## Calculated heat capacity at 300 K, Debye temperature and density for crystals that contain hafnium

The following table gives calculated values of heat capacity at 300 K, Debye temperature and density for 11 crystals that contain hafnium. All calculations used PBEsol and were run in VASP 6.6.1.

| crystal | isobaric heat capacity at 300 K (J/(K·mol of atoms)) | elastic Debye temperature (K) | density (g/cm³) |
|---|---|---|---|
| HfNi2Sn (Heusler) | 25.1 | 297.6 | 11.6 |
| HfSe2 (P2_1/c) | 24.0 | 240.1 | 8.4 |
| HfSe (WC type) | 23.9 | 340.1 | 11.4 |
| Hf2Ni2GeSn (P-4m2) | 23.7 | 365.1 | 10.7 |
| HfGeS (P4/nmm) | 23.4 | 403.9 | 9.3 |
| Hf4SiGe3S4 (I-42m) | 23.0 | 416.4 | 9.0 |
| HfWSi (Pnma) | 22.8 | 385.0 | 13.3 |
| HfS (WC type) | 22.4 | 405.2 | 10.5 |
| ZrHf2C2N (I4mm) | 19.3 | 605.8 | 11.1 |
| HfC (rock salt) | 18.9 | 546.9 | 13.0 |
| Y2HfB6 (R-3m) | 17.5 | 765.8 | 7.0 |

At one end of the heat capacity at 300 K range stands HfNi2Sn with 25.1 J/(K·mol of atoms). At the other end stands Y2HfB6 with 17.5 J/(K·mol of atoms). As a rule, though not without exception, a crystal with a higher Debye temperature has a lower heat capacity at 300 K. The trend does not hold for every pair. HfNi2Sn has the higher Debye temperature (297.6 K against 240.1 K), yet its heat capacity at 300 K is higher than that of HfSe2 (25.1 J/(K·mol of atoms) against 24.0 J/(K·mol of atoms)).